For 10 crystals that contain potassium, the density and band gap were calculated with PBE+D3(BJ) in VASP 6.6.1. The results are given in the following table. Unlike the other columns, the mean atomic mass derives from the chemical formula alone.

```
crystal  structure  density (g/cm³)  mean atomic mass (u)  band gap (eV)
KF       rock salt             2.52                    29            6.2
KS8           Pmmm             2.07                    33            0.0
KP2      CdI2 type             2.40                    34            0.0
KCl      rock salt             2.01                    37            5.2
K16Na         Pmm2             0.94                    38            0.0
KGe2          Cmmm             3.69                    61            0.0
KGe2        P4/mmm             2.83                    61            0.0
KI       CsCl type             3.62                    83            3.4
KI       rock salt             3.21                    83            4.0
KI       NiAs type             3.19                    83            3.9
```

A tendency is apparent: where the mean atomic mass is higher, the density is usually higher as well. This does not hold for K16Na and KF. The mean atomic mass is 38 u for K16Na and 29 u for KF, whereas the density is 0.94 g/cm³ for K16Na and 2.52 g/cm³ for KF, so that the density of K16Na is lower.

Although the atoms of K16Na are heavier, its density is lower than that of KF. This follows from the larger volume per atom: 67.32 Å³ for K16Na and 19.12 Å³ for KF. Another case of this kind is found in KI (NiAs type) and KGe2 (Cmmm). The mean atomic mass of KI (NiAs type), 83 u, is higher than that of KGe2 (Cmmm), 61 u. Nevertheless, the density of KI (NiAs type) (3.19 g/cm³) is lower than that of KGe2 (Cmmm) (3.69 g/cm³). Heavier atoms would by themselves make KI (NiAs type) denser than KGe2 (Cmmm). They occupy more space, however (43.22 Å³ per atom against 27.62 Å³), and this accounts for its lower density. The highest density in the table belongs to KGe2 (Cmmm) (3.69 g/cm³). The lowest belongs to K16Na (0.94 g/cm³). The 3 crystals that contain iodine have a mean density of 3.34 g/cm³, compared with 2.35 g/cm³ for the remaining crystals.